# Computed substitution energy, density of states near the Fermi level and distance to the site's neighbours for point defects in crystals that contain carbon

The table below lists the substitution energy, density of states near the Fermi level and distance to the site's neighbours of 13 point defects in crystals that contain carbon, as calculated with PBE in the unnamed plane-wave code.

| crystal | crystal structure | defect | substitution energy (eV) | DOS within 0.4 eV of the Fermi level (states/eV per atom) | mean distance to neighbours (Å) |
|---|---|---|---|---|---|
| TaNb3C3 | R3m | W-doped, cell of 28 atoms | 0.968 | 0.39 | 2.0977 |
| Ti5C2N3 | C2/m | P-doped, cell of 30 atoms | 1.793 | 0.36 | 2.3171 |
| TaMoCN | P3m1 | W-doped, cell of 32 atoms | 0.469 | 0.33 | 2.2407 |
| TiTa2NbC4 | R3m | Hf-doped, cell of 32 atoms | 0.002 | 0.32 | 2.2587 |
| HfTa3C4 | R-3m | P-doped, +3% biaxial strain in the (111) plane, cell of 32 atoms | 1.069 | 0.32 | 2.4545 |
| NbMo3C2N2 | P3m1 | S-doped, +1.2% biaxial strain in the (0001) plane, cell of 32 atoms | 1.453 | 0.31 | 2.3542 |
| HfNbW2C3 | R3m | Ti-doped, cell of 28 atoms | -0.145 | 0.30 | 2.1570 |
| HfTa2C3 | Immm | O-doped, cell of 30 atoms | -2.537 | 0.28 | 2.3628 |
| Ta3CN2 | Amm2 | Bi-doped, cell of 36 atoms | 7.960 | 0.27 | 2.4102 |
| Zr4HfC2N3 | Cm | O-doped, cell of 30 atoms | -2.988 | 0.27 | 2.3856 |
| In2CO | P3m1 | N-doped, cell of 36 atoms | 2.798 | 0.18 | 2.2082 |
| Si2GeC | P6_3mc | As-doped, cell of 32 atoms | -0.536 | 0.18 | 2.4449 |
| TaSiC2 | P3m1 | P-doped, cell of 48 atoms | 0.370 | 0.17 | 2.2027 |

For these crystals, distance to the site's neighbours and density of states near the Fermi level appear to vary independently of each other. At the upper end of the range, P-doped HfTa3C4 reaches a distance to the site's neighbours of 2.4545 Å. At the lower end stands W-doped TaNb3C3, with 2.0977 Å. A distinction can be drawn between the 4 crystals that contain niobium, with a mean distance to the site's neighbours of 2.2169 Å, and the rest, with 2.3363 Å.

The defects are neutral, and their energies refer to atoms exchanged with the pure elements.